**Fermi velocity and density of states near the Fermi level computed for crystals that contain nickel**

For 10 crystals that contain nickel, the table gives the Fermi velocity and density of states near the Fermi level as calculated in Elk 10.4.9 at the WC level. Before the calculations, each structure was relaxed using r2SCAN. Unlike the other columns, the mean atomic mass is fixed by the formula alone.

```
crystal,structure,mean Fermi velocity (×10⁵ m/s),mean atomic mass (u),DOS within 0.2 eV of the Fermi level (states/eV per atom)
Ni2AuSn,F-43m,5.922,108.3,0.608
NiSi,rock salt,8.057,43.4,0.577
NiSn,NiAs type,6.840,88.7,0.533
Al3Ni,Pmmm,7.576,34.9,0.402
Ni2AuBi,F-43m,3.551,130.8,0.860
Ti2NiMo,P4/mmm,2.919,62.6,0.936
NiCuRu,Imm2,2.048,74.4,1.525
Ni3Ge,Cu3Au type,1.444,62.2,0.592
AlNi,CsCl type,6.994,42.8,0.414
NiSi,P6_3/mmc,7.078,43.4,0.478
```

Compared pair by pair, the crystal whose density of states near the Fermi level is higher usually has the lower Fermi velocity. NiSi (rock salt) and AlNi run counter to this tendency. The density of states near the Fermi level of NiSi (rock salt) (0.577 states/eV per atom) exceeds that of AlNi (0.414 states/eV per atom), whereas the Fermi velocity of NiSi (rock salt) (8.057 ×10⁵ m/s) is higher than that of AlNi (6.994 ×10⁵ m/s). The density of states near the Fermi level is highest for NiCuRu, at 1.525 states/eV per atom, and lowest for Al3Ni, at 0.402 states/eV per atom.